The following values of the band gap, density and volume per atom refer to 11 crystals that contain potassium and were obtained from vdW-DF2 calculations performed with SIESTA 5.4.2. The mean atomic mass in the table is not a result of the calculations but follows directly from the chemical formula. Such calculations leave open whether all of these crystals are accessible in practice. Some of them exist only as theoretical structures.

```
crystal,mean atomic mass (u),band gap (eV),density (g/cm³),volume per atom (Å³)
K5NaSe3 (P-62m),51,0.9,2.3,36.92
K2S (antifluorite),37,2.0,1.8,34.41
KCuMoN2 (P-4m2),45,0.0,4.2,17.75
RbKZn2F6 (Fm-3m),37,4.0,4.1,14.90
KCl (rock salt),37,4.9,2.0,31.62
K3Sb (P6_3/mmc),60,0.3,2.2,44.23
KTaO3 (cubic perovskite),54,2.0,6.6,13.50
KBrO3 (P2_1/m),33,3.5,2.9,19.11
K5NaS3 (P-62m),35,1.1,1.7,33.31
RbKMg2F6 (Fm-3m),29,6.7,3.4,14.10
RbKCa2F6 (Fm-3m),32,6.0,2.9,18.45
```

For most pairs of crystals in the table, the one with the larger band gap has the lower mean atomic mass. An exception is RbKZn2F6 compared with K5NaS3: its band gap is larger, 4.0 eV against 1.1 eV, yet its mean atomic mass, 37 u, is higher than the 35 u of K5NaS3.